I used SIESTA with vdW-DF2 to calculate the band gaps for 7 crystals that contain oxygen. The table gives the values I obtained. The atomic positions and cell shapes come from a relaxation that I had done before with r2SCAN. I added the mean atomic mass for comparison. It is taken from the formula and is not an output of the calculations.

```
crystal     structure  band gap (eV)  mean atomic mass (u)
Ba2LaCu3O7       Pmmm           0.00                 55.09
Sb2O5          P2_1/c           0.39                 46.22
Sc2TaVO8          I-4           2.45                 37.48
Sc2AlInO6       P-6m2           2.55                 32.77
NbAlO4          P-4m2           2.18                 30.65
TiVO3             R3c           0.33                 29.36
Ti3SiO8          Immm           1.53                 24.97
```

Of all the crystals in the table, Sc2AlInO6 has the largest band gap (2.55 eV) and Ba2LaCu3O7 the smallest (0.00 eV). As far as this table shows, the mean atomic mass does not follow the band gap in any obvious way.